### Crystals of two elements: minimum direct gaps

This table contains calculated minimum direct gaps for 10 crystals of two elements. Method: LDA. Program: GPAW with local orbitals. All structures had been relaxed with PBE before these calculations. Mean atomic mass: obtained from the formula, not computed.

| crystal | structure | mean atomic mass (u) | minimum direct gap (eV) |
|---|---|---|---|
| TlI | rock salt | 166 | 2.09 |
| CdTe | zinc blende | 120 | 0.37 |
| MgTe | wurtzite | 76 | 2.03 |
| HfO2 | P4_2/nmc | 70 | 4.49 |
| FeS2 | Pnnm | 40 | 1.06 |
| Nb2O5 | Cmmm | 38 | 1.88 |
| Nb2O5 | Pbam | 38 | 2.26 |
| GeO2 | P3_121 | 35 | 3.15 |
| SiO2 | P4_32_12 | 20 | 5.86 |
| SiO2 | Pna2_1 | 20 | 6.11 |

Across the table, the minimum direct gap ranges from 0.37 eV for CdTe to 6.11 eV for SiO2 (Pna2_1). The table shows a tendency for the mean atomic mass to be lower in crystals whose minimum direct gap is larger. Against the trend, TlI, although its minimum direct gap (2.09 eV) is larger than that of FeS2 (1.06 eV), has a mean atomic mass of 166 u, which is higher than the 40 u of FeS2. Minimum direct gap: 4.49 eV (HfO2) against 1.88 eV (Nb2O5 (Cmmm)). Mean atomic mass: 70 u (HfO2) against 38 u (Nb2O5 (Cmmm)). Here too the minimum direct gap of HfO2 is larger and its mean atomic mass is higher, contrary to the tendency. Among the 6 crystals that contain oxygen, the minimum direct gap averages 3.96 eV. The other crystals average 1.39 eV.